# Exercise: maximum zone-centre phonon frequency without LO shift and density for a set of crystals that contain silver

For this exercise, the maximum zone-centre phonon frequency without LO shift and density of 12 crystals that contain silver were calculated with PW91, using SIESTA, and collected in the table below.

<table>
<tr><th>crystal</th><th>max. phonon at Γ, no LO shift (cm⁻¹)</th><th>density (g/cm³)</th></tr>
<tr><td>ScAg2 (I4/mmm)</td><td>205.24</td><td>7.692</td></tr>
<tr><td>CuAg5Sn2 (Pmm2)</td><td>164.53</td><td>9.270</td></tr>
<tr><td>KAgBr2 (P-3m1)</td><td>141.49</td><td>4.171</td></tr>
<tr><td>KAgCl2 (P-3m1)</td><td>172.98</td><td>3.415</td></tr>
<tr><td>RbAgCl2 (P-3m1)</td><td>170.87</td><td>3.876</td></tr>
<tr><td>Zn2CoAg (P4/mmm)</td><td>223.78</td><td>8.954</td></tr>
<tr><td>LiAg (CsCl type)</td><td>294.12</td><td>6.076</td></tr>
<tr><td>LiLaAg2 (P4/mmm)</td><td>217.93</td><td>6.489</td></tr>
<tr><td>InCu2Ag3 (P-6m2)</td><td>208.10</td><td>9.308</td></tr>
<tr><td>AgMo (Pmma)</td><td>204.14</td><td>10.206</td></tr>
<tr><td>AgP2 (P2_1/c)</td><td>457.51</td><td>4.846</td></tr>
<tr><td>GaInAg2Se4 (Ama2)</td><td>238.96</td><td>5.271</td></tr>
</table>

At one end of the range stood AgP2, with a maximum zone-centre phonon frequency without LO shift of 457.51 cm⁻¹, the highest maximum zone-centre phonon frequency without LO shift in the table. At the other end stood KAgBr2, with 141.49 cm⁻¹. Comparing the columns for density and maximum zone-centre phonon frequency without LO shift revealed no clear tendency in either direction.